### Calculated maximum atomic spin moment and maximum gap near the Fermi level of carbon-doped crystals

For 8 carbon-doped crystals, the maximum atomic spin moment and maximum gap near the Fermi level given here were calculated with PBE, using GPAW. Before these calculations, the structures were relaxed with PBEsol.

\begin{tabular}{lrrrr}
\hline
crystal & crystal structure & defect & max. spin moment of an atom (μB) & max. gap near the Fermi level (eV) \\
\hline
BN & – & C-doped, sheet, cell of 32 atoms & 0.18 & 3.4 \\
MgSiN2 & Pna2\_1 & C-doped, cell of 32 atoms & 0.19 & 3.1 \\
GaAlN2 & P3m1 & C-doped, cell of 36 atoms & 0.15 & 2.6 \\
Si3N4 & P6\_3/m & C-doped, cell of 28 atoms & 0.23 & 2.6 \\
Al3Ga3P2N4 & Cm & C-doped, cell of 36 atoms & 0.13 & 2.2 \\
Li4NF & I4\_1/a & C-doped, cell of 48 atoms & 0.20 & 1.3 \\
Ge3Sn3N8 & R3 & C-doped, cell of 28 atoms & 0.24 & 0.6 \\
Ge2SnN4 & Imma & C-doped, cell of 28 atoms & 0.16 & 0.3 \\
\hline
\end{tabular}

Of all entries, C-doped Ge2SnN4 has the smallest maximum gap near the Fermi level at 0.3 eV, and C-doped BN the largest at 3.4 eV. For the crystals listed, the maximum atomic spin moment and the maximum gap near the Fermi level appear to be unrelated in any clear way.